This table collects calculated volume per atom, band gap and density for 14 crystals with the zinc-blende structure. The method throughout is vdW-DF-cx, and the program is SIESTA. The mean atomic mass is not a result of the calculations. It follows directly from the chemical formula.

| crystal | volume per atom (Å³) | mean atomic mass (u) | band gap (eV) | density (g/cm³) |
|---|---|---|---|---|
| BN | 5.97 | 12.41 | 4.51 | 3.450 |
| SnC | 16.53 | 65.36 | 0.69 | 6.567 |
| BaS | 42.59 | 84.70 | 2.88 | 3.302 |
| AlAs | 23.47 | 50.95 | 1.55 | 3.606 |
| AgBr | 30.14 | 93.89 | 1.30 | 5.173 |
| TiGe | 24.51 | 60.25 | 0.24 | 4.082 |
| ZnS | 19.41 | 48.72 | 2.32 | 4.169 |
| InAs | 29.09 | 94.87 | 0.00 | 5.415 |
| MgSe | 27.08 | 51.64 | 2.70 | 3.167 |
| GaP | 20.83 | 50.35 | 1.57 | 4.014 |
| TaGe | 24.31 | 126.79 | 0.00 | 8.659 |
| SiC | 10.57 | 20.05 | 1.33 | 3.148 |
| GaBi | 32.89 | 139.35 | 0.00 | 7.035 |
| GaS | 25.67 | 50.89 | 0.00 | 3.292 |

Broadly, the density follows the mean atomic mass: a higher mean atomic mass mostly goes with a higher density. BaS and ZnS show an exception. The mean atomic mass is higher for BaS (84.70 u, against 48.72 u for ZnS), yet the density of BaS is lower: 3.302 g/cm³ against 4.169 g/cm³. Although the atoms of BaS are heavier than those of ZnS, BaS has the lower density. This is because its volume per atom is larger, 42.59 Å³ compared with 19.41 Å³, which more than makes up for the heavier atoms.